For 9 crystals of space group Pm-3m, the table gives density and longitudinal speed of sound. Everything in it was computed with PBE in the unnamed code. The mean atomic mass column comes straight from the formula, not from the calculations.

\begin{tabular}{lrrr}
\hline
crystal & density (g/cm³) & longitudinal speed of sound (km/s) & mean atomic mass (u) \\
\hline
Ta4Si3C & 10.89 & 5.26 & 103 \\
Lu3ScS4 & 7.57 & 4.62 & 87 \\
La4Bi3Sb & 7.43 & 3.36 & 163 \\
Zr3InN4 & 7.37 & 6.76 & 56 \\
Zn3CdO4 & 6.93 & 5.67 & 47 \\
Y4BiSb3 & 6.37 & 4.07 & 116 \\
Ti8Mn4Be3Os & 6.37 & 6.14 & 51 \\
Al8Fe4Co3Ni & 5.97 & 7.54 & 42 \\
Ba3SrO4 & 5.65 & 4.68 & 70 \\
\hline
\end{tabular}

There is a general tendency for the mean atomic mass to be lower where the longitudinal speed of sound is higher, with some exceptions. Zr3InN4 and Zn3CdO4 go against it. The longitudinal speed of sound of Zr3InN4 is higher than that of Zn3CdO4 (6.76 km/s and 5.67 km/s), but the mean atomic mass of Zr3InN4 is higher: 56 u compared with 47 u. The highest longitudinal speed of sound here belongs to Al8Fe4Co3Ni, at 7.54 km/s. The lowest longitudinal speed of sound belongs to La4Bi3Sb, at 3.36 km/s.